### Data for crystals that contain lead: calculated band gaps

This table collects calculated band gaps for 13 crystals that contain lead. The method throughout is LDA, and the program is GPAW. All structures were first relaxed with PBE. Only then were the listed properties calculated, with a different method. The mean atomic mass needs no calculation of this kind, since it is fixed by the formula of each crystal.

| crystal | mean atomic mass (u) | band gap (eV) |
|---|---|---|
| Pb4TeS3 (C2/m) | 131.57 | 0.43 |
| Zn3Pb5SeS7 (P3m1) | 95.97 | 0.61 |
| GePb3 (P-4m2) | 173.56 | 0.00 |
| ZnPb3Se2S2 (I4/mmm) | 113.63 | 0.24 |
| V4Ni4Si3Pb (P-43m) | 60.83 | 0.00 |
| Pb2TeS (P4/mmm) | 143.51 | 0.17 |
| RuPbO3 (cubic perovskite) | 71.25 | 0.00 |
| PbS (rock salt) | 119.63 | 0.31 |
| Pb3C (P-4m2) | 158.40 | 0.00 |
| HfPbO3 (Amm2) | 86.74 | 2.55 |
| Zr2Pb2Se5S (Amm2) | 102.38 | 0.15 |
| SiSnPb (Pm) | 118.00 | 0.00 |
| Pb2Bi (P6/mmm) | 207.79 | 0.00 |

No clear connection between the mean atomic mass and the band gap can be seen in these data.

It should be kept in mind that not every crystal listed here is known to be makeable. Some have so far been studied only in calculations.